## Values of change in volume per atom and distance to the site's neighbours obtained for point defects in crystals that contain aluminium

The table below lists the change in volume per atom and distance to the site's neighbours of 8 point defects in crystals that contain aluminium, as calculated with HSE06 in the unnamed plane-wave code.

| crystal | crystal structure | defect | change in volume (%) | mean distance to neighbours (Å) |
|---|---|---|---|---|
| AlNi | CsCl type | 6.25% Hf | 2.661 | 2.5523 |
| TiAl | P4/mmm | Pb-doped, cell of 32 atoms | 1.442 | 2.9255 |
| Al3Ru4Mo | I4/mmm | Ir-doped, cell of 32 atoms | 0.110 | 2.6184 |
| AlPt2 | Pnma | Zn-doped, cell of 24 atoms | 0.068 | 2.6899 |
| AlGaPN | Pmn2_1 | 12.5% Mn | -0.402 | 2.0180 |
| AlPt | P2_13 | Co-doped, cell of 64 atoms | -0.511 | 2.5498 |
| TaAlCo2 | Heusler | Si-doped, cell of 32 atoms | -0.540 | 2.5364 |
| Zn2Al7 | P-31m | Ni-doped, cell of 27 atoms | -2.201 | 2.7519 |

The values did not reveal any clear connection between the change in volume per atom and the distance to the site's neighbours.